This entry records minimum direct gap, effective electron mass and formation energy of 11 crystals of space group Imm2. The values were calculated with rev-vdW-DF2, using VASP 6.6.1. Unlike the other columns, the mean atomic mass followed directly from the formula.

| crystal | mean atomic mass (u) | minimum direct gap (eV) | electron mass (mₑ) | formation energy (eV/atom) |
|---|---|---|---|---|
| WMoTe3S | 115.8 | 0.4 | 0.59 | -0.3179 |
| Ge4SeS3 | 58.2 | 0.8 | 0.26 | -0.3189 |
| GaB3N4 | 19.8 | 2.2 | 0.58 | -0.6862 |
| WMo3Te2S6 | 76.6 | 0.7 | 0.55 | -0.8001 |
| AlB3PN3 | 16.6 | 2.2 | 0.55 | -0.8434 |
| Al3B5N8 | 15.4 | 2.4 | 0.80 | -0.9088 |
| GaB7N8 | 16.1 | 1.8 | 0.59 | -0.9416 |
| VReW2S8 | 71.8 | 1.1 | 0.76 | -0.9563 |
| VReMo2S8 | 57.1 | 1.1 | 0.73 | -0.9919 |
| ZnCdSn2O4 | 59.9 | 1.2 | 0.92 | -1.2058 |
| W3MoO8 | 64.6 | 1.3 | 0.65 | -2.0751 |

At the top of the range in formation energy stood WMoTe3S with -0.3179 eV/atom, and at the bottom W3MoO8 with -2.0751 eV/atom. In most pairs of crystals, the one with the larger effective electron mass had the lower formation energy. Against this tendency, WMoTe3S had a larger effective electron mass than WMo3Te2S6 (0.59 mₑ and 0.55 mₑ) but a higher formation energy (-0.3179 eV/atom and -0.8001 eV/atom). Al3B5N8 and W3MoO8 were a further exception: Al3B5N8 had the larger effective electron mass (0.80 mₑ against 0.65 mₑ), yet its formation energy was higher than that of W3MoO8 (-0.9088 eV/atom against -2.0751 eV/atom). Averaged over the 5 crystals that contain sulfur, the formation energy was -0.6770 eV/atom. For the rest it was -1.1101 eV/atom.